For 7 crystals of space group Cmm2 we calculated the volume per atom, band gap and density with LAK in VASP 6.6.1, and the results are gathered in the table below.

```
crystal	volume per atom (Å³)	band gap (eV)	density (g/cm³)
Si5GePb2	25.78	0.000	5.053
Si5GeSn2	24.51	0.670	3.814
NbMo	17.50	0.000	8.958
V2MoO8	13.26	1.202	3.710
V2WO8	13.14	1.366	4.753
HfGe2SnO8	10.99	2.636	7.183
Si2GeSnO8	9.31	3.502	5.582
```

Averaged over the 4 crystals that contain oxygen, the band gap is 2.176 eV, compared with 0.223 eV for the rest. Sorting the table by volume per atom shows the band gap mostly falling, so crystals with a larger volume per atom usually have a smaller band gap. The tendency does not hold for Si5GeSn2 and NbMo. Although the volume per atom of Si5GeSn2 is larger (24.51 Å³ against 17.50 Å³), its band gap is larger than that of NbMo (0.670 eV against 0.000 eV).